**Comparing outward shift of the neighbours and density of states near the Fermi level across point defects in crystals that contain nickel**

The table gives calculated outward shift of the neighbours and density of states near the Fermi level for 6 point defects in crystals that contain nickel. The calculations were done in VASP at the PBE level.

| crystal | crystal structure | defect | mean outward shift of neighbours (Å) | DOS within 0.4 eV of the Fermi level (states/eV per atom) |
|---|---|---|---|---|
| LaNiBN | P4/nmm | La vacancy, cell of 31 atoms | 0.023 | 0.4 |
| BeAl2Ni3 | Cmmm | Al-on-Ni antisite (12-fold site), cell of 24 atoms | 0.053 | 0.4 |
| CoNiB2 | Amm2 | B vacancy (site 2 of 2), cell of 23 atoms | -0.027 | 0.5 |
| Ti4Al11Ni | P4mm | Al vacancy (site 7 of 7), cell of 31 atoms | -0.031 | 0.6 |
| Al3Co2Ni | P-3m1 | Co-on-Al antisite (next to 6 Co and 2 Ni), cell of 36 atoms | 0.001 | 0.6 |
| InNi4Sb | P-6m2 | Ni vacancy (next to 2 In, 6 Ni and 3 Sb), cell of 35 atoms | -0.037 | 0.7 |

Most of the time, the crystals whose density of states near the Fermi level is higher are the ones whose outward shift of the neighbours is smaller. The Co-on-Al antisite in Al3Co2Ni and the B vacancy in CoNiB2 depart from this pattern. The density of states near the Fermi level is higher for the Co-on-Al antisite in Al3Co2Ni (0.6 states/eV per atom) than for the B vacancy in CoNiB2 (0.5 states/eV per atom), yet the outward shift of the neighbours of the Co-on-Al antisite in Al3Co2Ni, at 0.001 Å, is larger than the -0.027 Å found for the B vacancy in CoNiB2.